11 crystals that contain silicon are listed below with their effective hole mass, volume per atom and effective electron mass. All values were calculated with SCAN in GPAW.

```
crystal        structure  hole mass (mₑ)  volume per atom (Å³)  electron mass (mₑ)
SiSn         zinc blende             0.1                  27.0                0.14
SiGe         zinc blende             0.2                  21.3                0.27
SiC          zinc blende             0.5                  10.4                0.29
SnSiO4              Cmmm             1.4                   9.8                0.30
GeSiC2               R3m             0.4                  11.6                0.30
HfSiGePbO8           P-1             1.8                  10.8                0.35
SiGeO4              Cmmm             1.3                   8.6                0.35
HfSiO4              Cmmm             1.7                  10.1                0.55
Si3GeO8               C2             2.4                  14.1                0.57
HfNiSi      half-Heusler             0.7                  15.7                0.64
Zr2Si2SO7             Cm             1.6                  12.3                1.76
```

The largest effective electron mass belongs to Zr2Si2SO7, at 1.76 mₑ. The smallest effective electron mass belongs to SiSn, at 0.14 mₑ. Where the effective electron mass is larger, the effective hole mass is usually larger too. One case against the trend: for HfNiSi the effective electron mass is 0.64 mₑ and the effective hole mass is 0.7 mₑ, for HfSiGePbO8 the effective electron mass is 0.35 mₑ and the effective hole mass is 1.8 mₑ. The larger effective electron mass here comes with the smaller effective hole mass.